## Calculated band gap, effective electron mass, volume per atom and formation energy for crystals that contain cadmium

Below are band gap, effective electron mass, volume per atom and formation energy for 12 crystals that contain cadmium. All values come from PBEsol calculations run in VASP 6.6.1. As is usual for PBEsol, the calculated band gaps are likely smaller than measured ones.

```
crystal	band gap (eV)	electron mass (mₑ)	volume per atom (Å³)	formation energy (eV/atom)
Zn4BeCdHg2Te4Se4 (Fmm2)	0.352	0.06	26.452	-0.40
BeCdNCl (P3m1)	0.471	0.20	17.185	-0.32
ZnCd3Te3S (R3m)	0.602	0.07	30.044	-0.42
Cd5Se2S3 (I-4m2)	0.721	0.08	26.130	-0.59
ZnCd3TeS3 (R3m)	0.724	0.10	25.425	-0.55
K2CdPbCl6 (P4/mmm)	0.848	0.39	31.535	-1.42
Cd3WN4 (Pmn2_1)	1.180	0.73	15.170	-0.03
TiCdN2 (I-42d)	1.774	0.67	13.691	-0.76
Be3Cd3SeS5 (Cm)	1.813	0.22	19.655	-0.71
Mg2CdSe2S (Cmc2_1)	2.044	0.18	25.588	-1.04
Y6AlGaCd2S14 (P3)	2.103	0.57	20.445	-1.60
Zn5CdW2N8 (P1)	2.206	0.77	12.566	-0.28
```

In general, the volume per atom decreases as the effective electron mass increases, though not in every case. K2CdPbCl6 and ZnCd3TeS3 go against this. K2CdPbCl6 has the larger effective electron mass (0.39 mₑ against 0.10 mₑ), yet its volume per atom, 31.535 Å³, is larger than that of ZnCd3TeS3, 25.425 Å³. Y6AlGaCd2S14 and BeCdNCl also run against the trend. The effective electron mass of Y6AlGaCd2S14 is larger (0.57 mₑ against 0.20 mₑ), but the volume per atom of Y6AlGaCd2S14, 20.445 Å³, is larger than the 17.185 Å³ found for BeCdNCl. A mean effective electron mass of 0.59 mₑ holds for the 4 crystals that contain nitrogen. The rest average 0.21 mₑ. No crystal in the table exceeds the effective electron mass of Zn5CdW2N8, 0.77 mₑ, and none falls below that of Zn4BeCdHg2Te4Se4, 0.06 mₑ.